Below are 14 crystals of space group C222 with their formation energy and density. Each value was computed in VASP 6.6.1 at the r2SCAN level.

```
crystal        formation energy (eV/atom)  density (g/cm³)
AuPdSn8                            -0.062             8.43
YNb2V4Sn6                          -0.277             7.81
NiCuSn8                             0.060             7.64
AuSn8Sb                             0.128             7.64
NbAl6W2                            -0.070             7.34
ZrHfTi2Si4Ge4                      -0.436             6.63
Zn3Te2Se                           -0.475             6.08
Ti2WSi6                            -0.460             6.03
ZnBeCd3Te4Se                       -0.553             5.57
Al5InAs6                           -0.587             4.08
Si11C                               0.644             3.12
Si2SnO6                            -2.492             3.09
Al6AsP5                            -0.726             2.60
Ti2GeO6                            -2.698             2.57
```

The density is highest for AuPdSn8 and lowest for Ti2GeO6. The two values are 8.43 g/cm³ and 2.57 g/cm³. In most cases, where the density is higher, the formation energy is higher. YNb2V4Sn6 goes against this. Its density is higher than that of Si11C (7.81 g/cm³ against 3.12 g/cm³). Yet its formation energy is lower (-0.277 eV/atom against 0.644 eV/atom).